# Debye temperature, volume per atom, Drude plasma energy and product of resistivity and mean free path computed for crystals of the Cu3Au type

For 13 crystals of the Cu3Au type, the Debye temperature, volume per atom, Drude plasma energy and product of resistivity and mean free path were calculated with PBE in VASP 6.6.1 and collected in the table below.

\begin{tabular}{lrrrr}
\hline
crystal & elastic Debye temperature (K) & volume per atom (Å³) & Drude plasma energy (eV) & resistivity × mean free path (×10⁻¹⁶ Ω m²) \\
\hline
LaIn3 & 214.59 & 27.6 & 5.635 & 12.25 \\
Ag3Pt & 215.69 & 17.1 & 6.771 & 10.66 \\
InPt3 & 251.89 & 16.6 & 4.775 & 9.80 \\
YGa3 & 300.79 & 19.6 & 6.977 & 9.35 \\
MnPt3 & 308.27 & 15.1 & 5.949 & 7.72 \\
Pd3Ir & 330.24 & 15.0 & 7.526 & 4.61 \\
ScIr3 & 348.69 & 15.3 & 6.303 & 6.25 \\
PdIr3 & 366.06 & 14.7 & 8.012 & 3.74 \\
Al3Rh & 403.10 & 14.5 & 5.615 & 12.46 \\
NiRh3 & 463.11 & 13.4 & 7.287 & 4.69 \\
TiRh3 & 476.83 & 14.2 & 5.960 & 6.98 \\
FeNi3 & 492.71 & 11.1 & 5.871 & 8.46 \\
TiAl3 & 596.47 & 15.8 & 5.894 & 9.31 \\
\hline
\end{tabular}

No crystal in the table exceeded TiAl3 in Debye temperature, which came to 596.47 K, and none fell below LaIn3, at 214.59 K. Crystals with a larger volume per atom tended to have a lower Debye temperature. Compared with PdIr3, TiAl3 had a larger volume per atom, 15.8 Å³ against 14.7 Å³, but a higher Debye temperature, 596.47 K against 366.06 K, contrary to the tendency. For the 3 crystals that contain platinum, the mean Debye temperature came to 258.62 K. The remaining crystals averaged 399.26 K.